# Calculated density of states near the Fermi level and surface energy for films with (001) faces that contain silver

Here are the density of states near the Fermi level and surface energy for 8 films with (001) faces that contain silver. All values were calculated with r2SCAN, using VASP 6.6.1.

```
crystal,crystal structure,film,DOS within 0.2 eV of the Fermi level (states/eV per atom),surface energy (J/m²)
TaAg(001),P4/nmm,18.1 Å,0.949,4.10
CuAgSn(001),I4/mmm,18.9 Å,0.301,0.51
CuAg(001),C2/m,4.3 Å,0.315,1.19
AgW2(001),Fmmm,6.9 Å,0.924,4.03
CaAg(001),Cmcm,4.6 Å,0.353,0.72
Cu6Ag(001),C2/m,17.2 Å,0.306,1.91
ZrAg(001),P4/nmm,19.6 Å,0.875,2.48
Ag2Pt3(001),C2/m,4.5 Å,0.827,1.38
```

Crystals with a higher surface energy mostly have a higher density of states near the Fermi level as well. Cu6Ag(001) and CaAg(001) go against this. The surface energy of Cu6Ag(001) is higher (1.91 J/m² against 0.72 J/m²), but its density of states near the Fermi level is lower than that of CaAg(001) (0.306 states/eV per atom against 0.353 states/eV per atom). TaAg(001) has the highest density of states near the Fermi level in the table, 0.949 states/eV per atom, and CuAgSn(001) the lowest, 0.301 states/eV per atom.